## Listing of band gap and volume per atom for crystals that contain hafnium

Below are 10 crystals that contain hafnium with their band gap and volume per atom, each calculated in Quantum ESPRESSO 7.5 using vdW-DF3-opt2.

```
crystal     structure  band gap (eV)  volume per atom (Å³)
HfTi3Ge2         I4mm          0.000                 16.72
Hf4CN3           Cmmm          0.000                 11.70
ZrHfS4          P-3m1          0.711                 22.05
HfS2        CdI2 type          0.857                 21.87
HfBeAg2S4       I-42m          1.788                 20.87
Ba3Zr2HfO9      P-3m1          3.311                 14.79
ZrHfO4             Pc          3.922                 11.21
HfO2           P2_1/c          4.031                 11.52
HfO2           Pca2_1          4.373                 11.12
Li2HfF6         P-31m          7.622                 10.97
```

The volume per atom ranges from 10.97 Å³ for Li2HfF6 to 22.05 Å³ for ZrHfS4. Across the table, volumes per atom and band gaps mostly move in opposite directions. Not every pair follows the rule. The volume per atom of HfBeAg2S4 is larger than that of Hf4CN3, 20.87 Å³ against 11.70 Å³, yet its band gap, 1.788 eV, is larger than that of Hf4CN3, 0.000 eV. HfS2 and HfTi3Ge2 likewise go against the tendency. The volume per atom of HfS2 is larger (21.87 Å³ against 16.72 Å³), while its band gap is larger (0.857 eV against 0.000 eV for HfTi3Ge2).